**A comparison of effective electron mass, effective hole mass and minimum direct gap in crystals that contain lead**

This section looks at 16 crystals that contain lead. For each of them, the effective electron mass, effective hole mass and minimum direct gap were calculated with PBEsol, using VASP.

| crystal | structure | electron mass (mₑ) | hole mass (mₑ) | minimum direct gap (eV) |
|---|---|---|---|---|
| Cs2CdPbF6 | Fm-3m | 0.7 | 0.8 | 4.33 |
| BaZrHfPbO6 | Pmm2 | 0.6 | 0.6 | 3.74 |
| Hf2SnPb3O9 | P3m1 | 0.3 | 0.9 | 2.97 |
| La2SnPbO6 | R-3 | 1.0 | 1.7 | 2.86 |
| CsPbF3 | cubic perovskite | 0.4 | 0.3 | 2.60 |
| Li8SnPbO8 | Amm2 | 0.5 | 1.5 | 1.86 |
| Zr2ZnPbS6 | Pmm2 | 0.6 | 0.7 | 1.66 |
| HfTi2Pb3O9 | P4/mmm | 0.7 | 0.4 | 1.58 |
| LiRePb2O6 | Fm-3m | 0.7 | 0.4 | 1.38 |
| ZnPbSe2 | P3m1 | 0.3 | 0.4 | 1.32 |
| Zn2Pb2Te2SeS | P3m1 | 0.3 | 0.5 | 1.27 |
| HgPbS2 | P3m1 | 0.2 | 0.6 | 0.83 |
| Cs2SnPbI6 | P4/m | 0.1 | 0.1 | 0.74 |
| CdPb4Te4S | R3m | 0.2 | 0.2 | 0.57 |
| HgPbTe2 | P6_3mc | 0.1 | 0.4 | 0.48 |
| GePbTeS | R3m | 0.1 | 0.1 | 0.41 |

A mean effective hole mass of 1.1 mₑ is found for the 4 crystals that contain tin, while the other crystals have a mean of 0.5 mₑ. There is a general tendency for the minimum direct gap and the effective hole mass to rise together, so a larger minimum direct gap usually comes with a larger effective hole mass. An exception is CsPbF3: its minimum direct gap is larger than that of HgPbS2 (2.60 eV against 0.83 eV), yet its effective hole mass is smaller (0.3 mₑ against 0.6 mₑ).

Calculations of this kind say nothing about whether all of these crystals can be made, and a few of them are known only on paper.